# Calculated electron affinity, surface energy, minimum direct gap and ionisation energy: films with (100) faces

Here we have 10 films with (100) faces, and for each one the table lists the electron affinity, surface energy, minimum direct gap and ionisation energy, all calculated with PBEsol in VASP.

```
crystal         crystal structure    film  electron affinity (eV)  surface energy (J/m²)  minimum direct gap (eV)  ionisation energy (eV)
Ba5P4(100)                   Pnma   8.3 Å                   1.546                    0.5                    0.610                     2.2
BaCu2S2(100)               I4/mmm   3.9 Å                   1.879                    0.6                    0.418                     2.3
Sr2ZnAsP(100)              Cmc2_1   8.4 Å                   2.565                    0.9                    0.605                     3.2
KAgTe(100)                 P4/nmm  11.8 Å                   2.774                    0.3                    0.807                     3.6
K2S3(100)                  Cmc2_1   7.1 Å                   2.988                    0.3                    1.687                     4.7
Zn5TeSeS3(100)               Imm2   3.9 Å                   3.298                    0.3                    1.782                     5.1
Zn5SeS4(100)                 Imm2   7.7 Å                   3.610                    0.5                    2.357                     6.0
CsPbBr3(100)               I4/mcm   8.1 Å                   3.502                    0.1                    2.546                     6.0
ZrTiO4(100)                Pmn2_1   3.9 Å                   3.394                    0.4                    4.220                     7.6
MgSiO3(100)                  C2/m   6.2 Å                   2.867                    0.2                    5.027                     7.8
```

Nothing in the table has an electron affinity above that of Zn5SeS4(100), 3.610 eV, or below that of Ba5P4(100), 1.546 eV. Broadly, crystals with a larger electron affinity also have a higher ionisation energy, though not every pair follows this. Not every pair fits. With 3.610 eV, Zn5SeS4(100) has a larger electron affinity than MgSiO3(100) (2.867 eV), and still its ionisation energy of 6.0 eV is lower than that of MgSiO3(100), 7.8 eV.